# Table of point defects in crystals that contain niobium with their computed change in volume per atom, substitution energy and distance to the site's neighbours

Let's start with the table. It holds the change in volume per atom, substitution energy and distance to the site's neighbours of 11 point defects in crystals that contain niobium, all computed with PBEsol in Quantum ESPRESSO.

| crystal | crystal structure | defect | change in volume (%) | substitution energy (eV) | mean distance to neighbours (Å) |
|---|---|---|---|---|---|
| NbC | rock salt | O-doped, cell of 32 atoms | 0.296 | −3.11 | 2.36 |
| TaNbCr4 | F-43m | Hf-doped, cell of 24 atoms | 0.793 | −0.05 | 2.90 |
| TaNbP2 | Imm2 | W-doped, cell of 36 atoms | −0.433 | 0.94 | 2.49 |
| Nb3Pt | Pm-3n | Pd-doped, cell of 32 atoms | 0.031 | 1.02 | 2.87 |
| HfNb2CN2 | P-3m1 | Ta-doped, cell of 24 atoms | −0.635 | 1.76 | 2.21 |
| TaNbSi2C4 | P3m1 | In-doped, cell of 32 atoms | 2.673 | 1.88 | 2.18 |
| KNb4O5F | P4/mmm | N-doped, cell of 33 atoms | −0.101 | 2.30 | 2.04 |
| Nb4CoP | P4/mcc | Te-doped, cell of 24 atoms | 3.583 | 3.32 | 2.73 |
| NbMnO4 | Cmmm | Ru-doped, cell of 36 atoms | −5.229 | 4.78 | 2.03 |
| LiNbO2 | P6_3/mmc | Cl-doped, cell of 32 atoms | 3.710 | 5.44 | 2.34 |
| LiNbO3 | R3c | Ga-doped, cell of 40 atoms | −0.408 | 7.93 | 1.98 |

As a rough pattern, crystals with a higher substitution energy tend to have a smaller distance to the site's neighbours, though not every pair follows it. One pair that breaks the pattern is Pd-doped Nb3Pt and O-doped NbC. The substitution energy of Pd-doped Nb3Pt is 1.02 eV and that of O-doped NbC is −3.11 eV, yet the distance to the site's neighbours of Pd-doped Nb3Pt, 2.87 Å, is larger than the 2.36 Å of O-doped NbC. All defects here are neutral. Their energies assume that atoms are exchanged with the pure elements.